## Table of density, band gap and volume per atom for crystals that contain silicon

The table lists density, band gap and volume per atom for 6 crystals that contain silicon, calculated with SCAN in GPAW.

| crystal | structure | density (g/cm³) | band gap (eV) | volume per atom (Å³) |
|---|---|---|---|---|
| Zr2Si2SO7 | Cm | 4.29 | 3.331 | 12.3 |
| Si7Sn | P-43m | 3.03 | 0.425 | 21.6 |
| Si3Ge | Fmm2 | 2.99 | 0.334 | 21.8 |
| Si3Sn | P3m1 | 3.61 | 0.167 | 23.3 |
| CoNiMo2Si8 | P2/m | 5.24 | 0.000 | 14.1 |
| Si5Ge4SnC2 | Cm | 4.37 | 0.000 | 18.2 |

With 23.3 Å³, Si3Sn tops the table in volume per atom. At the bottom is Zr2Si2SO7, with 12.3 Å³. Where the density is higher, the volume per atom is usually smaller. An exception: Si3Sn has the higher density (3.61 g/cm³ against 3.03 g/cm³ for Si7Sn) but a larger volume per atom (23.3 Å³ against 21.6 Å³). Although the atoms of Si3Sn take up more room, Si3Sn is the denser of the two. Its mean atomic mass, 50.7 u, exceeds that of Si7Sn, 39.4 u, and this accounts for the difference.